# Crystals of two elements: formation energy and volume per atom

The 15 crystals of two elements in the table below are compared by their formation energy and volume per atom. Every entry is a calculated value, obtained with PET-OMat-S as implemented in UPET.

```
crystal	formation energy (eV/atom)	volume per atom (Å³)
GeBi3 (Cm)	0.15	32.42
K4P3 (Cmcm)	-0.39	30.88
PtTe (wurtzite)	-0.11	27.40
LiSc (P4/mmm)	0.12	22.39
Ta3Ge5 (Pmmm)	0.00	17.10
Al3Pt (Cmmm)	-0.48	15.49
ZnPt (P2_13)	-0.46	15.01
MgCu2 (cubic Laves)	-0.14	14.38
Ru3Mo (P6_3/mmc)	-0.06	14.23
Cr3Ge2 (P-6m2)	0.07	14.16
Mn2As (P4/nmm)	-0.19	13.86
NiMo (R-3m)	0.19	13.46
Fe3Ge (Cu3Au type)	-0.10	11.99
Si3C2 (Imm2)	-0.02	11.96
MnFe3 (P2/m)	0.05	11.19
```

The largest volume per atom in the table belongs to GeBi3 (32.42 Å³), the smallest to MnFe3 (11.19 Å³). The formation energy does not appear to follow the volume per atom in any recognisable way here.